Here we list volume per atom and density for 14 crystals of space group R-3. The calculations used PET-OMat-S and were run in UPET 0.3.1. The mean atomic mass is given by the formula of each crystal. It is not a result of the calculations.

```
crystal,mean atomic mass (u),volume per atom (Å³),density (g/cm³)
LiCuPO4,23.6,11.479,3.419
Al2S3,30.0,18.021,2.767
CaSnF6,34.1,18.387,3.079
NbAl10Co,35.1,15.509,3.762
ScAlCl6,35.6,23.308,2.535
CdTiO3,41.7,12.284,5.631
CdSnF6,43.1,16.731,4.282
La2MgTiO6,44.6,12.420,5.963
NbAl10W,45.5,15.864,4.768
La2LuAlO6,57.6,12.902,7.410
InMo6S8,63.1,18.897,5.548
Ge,72.6,21.679,5.563
Sr3Au2,131.4,33.895,6.435
Pt2Bi3Sb,189.8,25.759,12.236
```

Among these crystals, the density of Pt2Bi3Sb is highest, at 12.236 g/cm³. The density of ScAlCl6 is lowest, at 2.535 g/cm³. As a rule of thumb, a higher density comes with a higher mean atomic mass in this table. Some crystals do not follow it. Compare LiCuPO4 and ScAlCl6. LiCuPO4 has the higher density, 3.419 g/cm³ against 2.535 g/cm³. But its mean atomic mass is lower, 23.6 u against 35.6 u. The atoms of ScAlCl6 are heavier than those of LiCuPO4. Yet ScAlCl6 is the less dense one. The reason is volume. Each atom in ScAlCl6 takes up 23.308 Å³, against 11.479 Å³ in LiCuPO4.